Effective electron mass and mean nearest-neighbour distance of crystals that contain aluminium

The table below holds the effective electron mass and mean nearest-neighbour distance for 6 crystals that contain aluminium. All values are computed with PW91 in SIESTA.

| crystal | structure | electron mass (mₑ) | mean nearest-neighbour distance (Å) |
|---|---|---|---|
| Al4In2As5P | Cm | 0.1 | 2.4924 |
| Sr6AlGaN6 | P-6 | 0.2 | 2.1895 |
| AlAgPt3O8 | R3m | 1.1 | 2.0271 |
| ScAlIn2O6 | R3 | 0.3 | 2.0089 |
| ScAlIn2O6 | Cm | 0.3 | 2.0053 |
| ScAlO3 | R32 | 1.8 | 1.9753 |

I see a tendency for crystals with a larger effective electron mass to have a smaller mean nearest-neighbour distance, with some exceptions. This does not hold for AlAgPt3O8 and ScAlIn2O6 (Cm): AlAgPt3O8 has the larger effective electron mass of the two, 1.1 mₑ against 0.3 mₑ, and still the larger mean nearest-neighbour distance, 2.0271 Å against 2.0053 Å. I find the largest mean nearest-neighbour distance for Al4In2As5P (2.4924 Å) and the smallest mean nearest-neighbour distance for ScAlO3 (1.9753 Å).